## Calculated maximum zone-centre phonon frequency without LO shift, minimum optical phonon frequency and mean nearest-neighbour distance of crystals of space group P-3m1 that contain oxygen

The table below lists the calculated maximum zone-centre phonon frequency without LO shift, minimum optical phonon frequency and mean nearest-neighbour distance of 17 crystals of space group P-3m1 that contain oxygen. All values were obtained with PET-OMat-S in UPET 0.3.1.

| crystal | max. phonon at Γ, no LO shift (cm⁻¹) | min. optical phonon at Γ (cm⁻¹) | mean nearest-neighbour distance (Å) |
|---|---|---|---|
| La2SO2 | 395.12 | 98.4 | 2.55 |
| Zr4In2BO | 538.35 | 52.8 | 2.53 |
| La2O3 | 428.27 | 97.7 | 2.44 |
| Y2SeO2 | 442.67 | 131.8 | 2.43 |
| Lu2SeO2 | 468.46 | 99.8 | 2.37 |
| Y2O3 | 485.38 | 131.9 | 2.28 |
| Lu2O3 | 525.72 | 100.8 | 2.22 |
| Mg4ZnCdO6 | 619.45 | 71.9 | 2.16 |
| Ba3Mn4PbO12 | 653.91 | −147.2 | 2.12 |
| Sc2O3 | 535.50 | 175.7 | 2.12 |
| Na2ZnGeO4 | 547.58 | −135.2 | 2.08 |
| YScMn2O6 | 727.41 | −38.8 | 2.00 |
| LuScMn2O6 | 725.93 | −37.7 | 1.99 |
| Ti2CdSiO6 | 744.67 | −240.5 | 1.97 |
| LuScAl2O6 | 784.99 | 103.1 | 1.93 |
| W2MoO9 | 981.19 | −145.2 | 1.92 |
| BaMoP2O8 | 1134.32 | −47.6 | 1.70 |

At the upper end of the mean nearest-neighbour distance column stands La2SO2 with 2.55 Å. At the lower end stands BaMoP2O8 with 1.70 Å. There is a general tendency for the maximum zone-centre phonon frequency without LO shift to be lower in crystals whose mean nearest-neighbour distance is larger. Not every pair follows the rule. For Zr4In2BO the mean nearest-neighbour distance is 2.53 Å and for Lu2SeO2 it is 2.37 Å, yet the maximum zone-centre phonon frequency without LO shift of Zr4In2BO (538.35 cm⁻¹) is higher than that of Lu2SeO2 (468.46 cm⁻¹). The series Sc2O3 2.12 Å, Y2O3 2.28 Å, La2O3 2.44 Å replaces one element by the next one down the same group, and the mean nearest-neighbour distance increases with every step.

When reading the phonon table, treat each negative frequency as an imaginary one. A structure with an imaginary frequency is not stable in this form. Whether each of these crystals can be made is not answered by calculations of this type, and some exist only on paper.